Listed below are 7 crystals that contain oxygen together with their band gap and volume per atom. Each value comes from a calculation with revPBE in GPAW.

| crystal | band gap (eV) | volume per atom (Å³) |
|---|---|---|
| SnO2 (fluorite) | 0.000 | 11.43 |
| BaSnO3 (cubic perovskite) | 0.325 | 14.85 |
| WO3 (P-42_1m) | 1.358 | 14.55 |
| TiSnO4 (Cmmm) | 1.643 | 11.79 |
| HfSiO4 (Cmmm) | 1.814 | 10.64 |
| CaHfAl2O6 (P4/mmm) | 2.200 | 10.22 |
| ScAlGa2O6 (R3) | 3.550 | 10.43 |

The largest volume per atom in the table belongs to BaSnO3 (14.85 Å³), and the smallest belongs to CaHfAl2O6 (10.22 Å³). The volume per atom and the band gap mostly move in opposite directions. A crystal with a larger volume per atom usually has a smaller band gap. One exception: WO3 has a larger volume per atom than SnO2 (14.55 Å³ against 11.43 Å³), while the band gap of WO3 is larger (1.358 eV against 0.000 eV).

As a rule, the band gaps obtained with revPBE are somewhat smaller than those found by measurement.